## Worked example: lattice parameter a and lattice parameter b of crystals of space group P2/c

The following table contains calculated values of lattice parameter a and lattice parameter b for 8 crystals of space group P2/c. The calculations were carried out in the unnamed code with r2SCAN+rVV10. The mean atomic mass is not calculated in the same way as the other columns. It is obtained from the formula alone.

```
crystal  mean atomic mass (u)  a (Å)  b (Å)
HfCl4                      64  6.283  7.313
LaTaO4                     64  5.309  5.686
TaGaO4                     52  4.584  5.558
SnSiO3                     39  5.324  4.730
MgWO4                      45  4.668  5.666
NbNiO4                     36  4.516  5.415
NiWSe4                     93  5.418  6.935
ZnMoO4                     38  4.660  5.708
```

When the crystals are compared in pairs, the one with the higher mean atomic mass usually also has the larger lattice parameter a. Not all crystals follow the trend, as TaGaO4 and SnSiO3 show. The mean atomic mass is higher for TaGaO4 (52 u versus 39 u), but the lattice parameter a of TaGaO4, 4.584 Å, is smaller than that of SnSiO3, 5.324 Å.